Values of substitution energy, maximum gap near the Fermi level and change in volume per atom are given for 7 hydrogen-doped crystals. All were obtained from r2SCAN+rVV10 calculations performed with the unnamed code.

```
crystal  crystal structure                     defect  substitution energy (eV)  max. gap near the Fermi level (eV)  change in volume (%)
Ga2O3                 Ia-3  H-doped, cell of 40 atoms                       5.8                                 3.3                   1.5
Ca2SiO4             I4/mmm  H-doped, cell of 35 atoms                       7.1                                 4.4                   1.0
ZrSiO4            I4_1/amd  H-doped, cell of 36 atoms                       6.9                                 4.3                   0.9
GeNi2O4             spinel  H-doped, cell of 28 atoms                       4.0                                 1.1                   0.2
SrTiO3    cubic perovskite  H-doped, cell of 40 atoms                       4.5                                 2.4                   0.2
LiNbO3                 R3c  H-doped, cell of 70 atoms                       2.5                                 3.9                   0.1
BaTiO3                 R3m  H-doped, cell of 35 atoms                       4.4                                 2.3                  −1.0
```

The change in volume per atom ranges from −1.0 % for H-doped BaTiO3 to 1.5 % for H-doped Ga2O3. Crystals with a higher substitution energy generally have a larger change in volume per atom as well. H-doped Ca2SiO4 departs from this tendency: its substitution energy is higher than that of H-doped Ga2O3 (7.1 eV against 5.8 eV), yet its change in volume per atom is smaller (1.0 % against 1.5 %).

Defect energies are stated for neutral defects, with the pure elements as the reservoir for atoms added or removed.